Values: density of states near the Fermi level and Fermi velocity of 10 crystals that contain gallium, obtained from rev-vdW-DF2 calculations run in VASP 6.6.1.

\begin{tabular}{lrrr}
\hline
crystal & structure & DOS within 0.2 eV of the Fermi level (states/eV per atom) & mean Fermi velocity (×10⁵ m/s) \\
\hline
GaInBiN & P3m1 & 0.202 & 9.5 \\
GaTe & rock salt & 0.412 & 11.1 \\
MgGa3 & Cu3Au type & 0.357 & 12.1 \\
TiGa & CsCl type & 1.369 & 2.6 \\
GaSb & P4/nmm & 0.494 & 8.6 \\
Ti2GaMo & P4/mmm & 0.661 & 3.6 \\
GaInPI & P4mm & 0.443 & 6.5 \\
GaCuO2 & P4mm & 0.354 & 5.2 \\
GaSe & NiAs type & 0.296 & 8.1 \\
Sc2ZnGa & P4/mmm & 0.707 & 3.3 \\
\hline
\end{tabular}

Where the density of states near the Fermi level is higher, the Fermi velocity tends to be lower. GaTe goes against this: its density of states near the Fermi level is higher than that of GaSe (0.412 states/eV per atom against 0.296 states/eV per atom), yet its Fermi velocity is higher (11.1 ×10⁵ m/s against 8.1 ×10⁵ m/s). GaSb and GaCuO2 likewise run against the trend, since the density of states near the Fermi level of GaSb is higher, 0.494 states/eV per atom compared with 0.354 states/eV per atom, while its Fermi velocity is higher, 8.6 ×10⁵ m/s compared with 5.2 ×10⁵ m/s.